**Memo on volume per atom, formation energy and density of crystals of space group P3m1**

The table below lists the volume per atom, formation energy and density of 15 crystals of space group P3m1, which I calculated with rev-vdW-DF2 in VASP 6.6.1. Unlike the calculated columns, the mean atomic mass needs nothing beyond the formula.

| crystal | volume per atom (Å³) | mean atomic mass (u) | formation energy (eV/atom) | density (g/cm³) |
|---|---|---|---|---|
| GePb4C3 | 22.0 | 117.2 | 1.2641 | 8.864 |
| BSbAs2 | 22.5 | 70.6 | 0.3722 | 5.202 |
| Sb4IN | 26.2 | 104.7 | 0.2291 | 6.623 |
| HfSi7Ge4C4 | 15.1 | 44.6 | 0.1318 | 4.891 |
| GaInBiN | 23.2 | 101.9 | 0.1212 | 7.281 |
| AuGe2SbTe5 | 27.6 | 122.4 | −0.0490 | 7.362 |
| W2Sn2Se7S | 22.5 | 99.2 | −0.2494 | 7.325 |
| GaGe2BiSe5 | 24.4 | 91.0 | −0.3014 | 6.193 |
| Ge2Sn2SeS7 | 21.8 | 57.2 | −0.3610 | 4.364 |
| GaGe2BiS5 | 21.2 | 64.9 | −0.4382 | 5.080 |
| NbPt3Se7S | 21.1 | 105.3 | −0.4977 | 8.276 |
| Mo3Se5S | 19.7 | 79.4 | −0.5055 | 6.690 |
| Nb2Te2SeS | 23.8 | 92.0 | −0.7246 | 6.416 |
| Al2CuGeS5 | 17.6 | 38.9 | −0.7601 | 3.684 |
| Hf2WSiO8 | 25.7 | 58.1 | −2.6702 | 3.751 |

The density ranges from 3.684 g/cm³ for Al2CuGeS5 to 8.864 g/cm³ for GePb4C3. The data show a positive link between mean atomic mass and density, although some crystals may not follow it. An example against the trend: Sb4IN has a higher mean atomic mass than W2Sn2Se7S, 104.7 u compared with 99.2 u, and still a lower density, 6.623 g/cm³ compared with 7.325 g/cm³. I attribute the lower density of Sb4IN to volume per atom alone. At 26.2 Å³ against 22.5 Å³ for W2Sn2Se7S, the extra room more than offsets the heavier atoms.

These calculations do not show whether all of these crystals can be made. Some of them exist only on paper.